Crystals of three elements: effective hole mass and band gap

This table lists the effective hole mass and band gap of 7 crystals of three elements. We calculate all values with PBEsol in SIESTA.

```
crystal  structure  hole mass (mₑ)  band gap (eV)
AgAuS         Cmcm           0.144           0.51
Sc5GaN6      P-6m2           0.303           0.91
TiZnCl6        R-3           0.925           1.64
InB5N6        P31m           0.931           4.45
Zr3GeO8       R-3m           1.035           2.18
Si3SnO8       P2/m           1.420           2.60
ScTaO4        Pnc2           2.381           3.51
```

In most cases, a crystal whose effective hole mass is larger also has a larger band gap. Si3SnO8 breaks the pattern relative to InB5N6. Its effective hole mass is larger (1.420 mₑ against 0.931 mₑ), while its band gap is smaller (2.60 eV against 4.45 eV). The mean effective hole mass is 1.612 mₑ among the 3 crystals that contain oxygen and 0.576 mₑ among the others.